Calculated band gap and formation energy for crystals that contain beryllium

Below are band gap and formation energy for 6 crystals that contain beryllium. Every value is a calculated result. The calculations used optB88-vdW and were run in SIESTA.

| crystal | structure | band gap (eV) | formation energy (eV/atom) |
|---|---|---|---|
| ZnBeO2 | P3m1 | 2.308 | −2.1782 |
| La2BeP2Te | P-6m2 | 1.330 | −1.0104 |
| ZnBeS2 | P3m1 | 3.218 | −1.0001 |
| ZnBeSe2 | P3m1 | 2.248 | −0.6848 |
| BeSiP2 | P-6m2 | 0.000 | 0.4200 |
| BeSiAs2 | P-6m2 | 0.000 | 0.4815 |

Sorting by formation energy gives a rough picture of the band gap. Crystals with a higher formation energy mostly have a smaller band gap. Compare ZnBeS2 with ZnBeO2. The formation energy is −1.0001 eV/atom for ZnBeS2 and −2.1782 eV/atom for ZnBeO2, so it is higher for ZnBeS2. The band gap is 3.218 eV for ZnBeS2 and 2.308 eV for ZnBeO2, which is larger for ZnBeS2. The series ZnBeO2 2.308 eV, ZnBeS2 3.218 eV, ZnBeSe2 2.248 eV replaces one element by the next one down its group. The band gap does not change in one direction along it. The mean band gap is 2.591 eV for the 3 crystals that contain zinc and 0.443 eV for all others. La2BeP2Te and ZnBeS2 stand close together in formation energy, at −1.0104 eV/atom and −1.0001 eV/atom. In band gap they are clearly apart, at 1.330 eV and 3.218 eV.